### Band gap, electron affinity and ionisation energy across a set of films with (11-20) faces

Using the unnamed code with HSE03, the band gap, electron affinity and ionisation energy were calculated for 7 films with (11-20) faces, and the results are gathered in the table. The structures used here come from a prior relaxation with PBEsol.

```
crystal	crystal structure	film	band gap (eV)	electron affinity (eV)	ionisation energy (eV)
ScAlGaN3(11-20)	P3m1	8.1 Å	2.7	2.3	5.02
ScZnGaO4(11-20)	R3m	8.2 Å	3.9	2.8	6.74
AlBiO3(11-20)	R-3	5.0 Å	3.8	2.9	6.67
AlGa4P5(11-20)	R3m	3.9 Å	2.4	3.6	6.05
ScInO3(11-20)	R3c	10.8 Å	3.3	4.1	7.37
ZnCdO2(11-20)	P3m1	6.8 Å	2.1	4.5	6.54
AlIn4As2P3(11-20)	R3m	6.2 Å	1.0	4.5	5.50
```

The largest band gap in the table belongs to ScZnGaO4(11-20) (3.9 eV), and the smallest to AlIn4As2P3(11-20) (1.0 eV). There is a general trend for the band gap to be smaller where the electron affinity is larger. Still, there are departures from the trend, such as AlBiO3(11-20) and ScAlGaN3(11-20). Here AlBiO3(11-20) has the larger electron affinity, at 2.9 eV against 2.3 eV, while its band gap is larger, at 3.8 eV against 2.7 eV. On average, the band gap comes to 3.3 eV for the 4 crystals that contain oxygen and to 2.0 eV for the others.